I ran LDA calculations in VASP for 8 films with (11-20) faces, and the table below gives the density of states near the Fermi level and surface energy that came out of them.

| crystal | crystal structure | film | DOS within 0.2 eV of the Fermi level (states/eV per atom) | surface energy (J/m²) |
|---|---|---|---|---|
| Si3Ge2C(11-20) | P3m1 | 5.4 Å | 0.411 | 0.9 |
| NiPt(11-20) | R-3m | 9.3 Å | 1.732 | 2.6 |
| HfMoCN(11-20) | P3m1 | 4.4 Å | 0.763 | 3.1 |
| TaNbC2(11-20) | R-3m | 6.2 Å | 0.399 | 3.7 |
| ZnCu(11-20) | R-3m | 6.5 Å | 0.411 | 1.7 |
| PdSb(11-20) | NiAs type | 4.1 Å | 0.572 | 0.8 |
| NiCu3(11-20) | R-3m | 4.9 Å | 0.724 | 2.4 |
| NbN(11-20) | WC type | 11.7 Å | 0.417 | 3.4 |

Sorting the table by surface energy does not bring the density of states near the Fermi level into any recognisable order. No crystal in the table has a density of states near the Fermi level above that of NiPt(11-20), which is 1.732 states/eV per atom, or below that of TaNbC2(11-20), which is 0.399 states/eV per atom.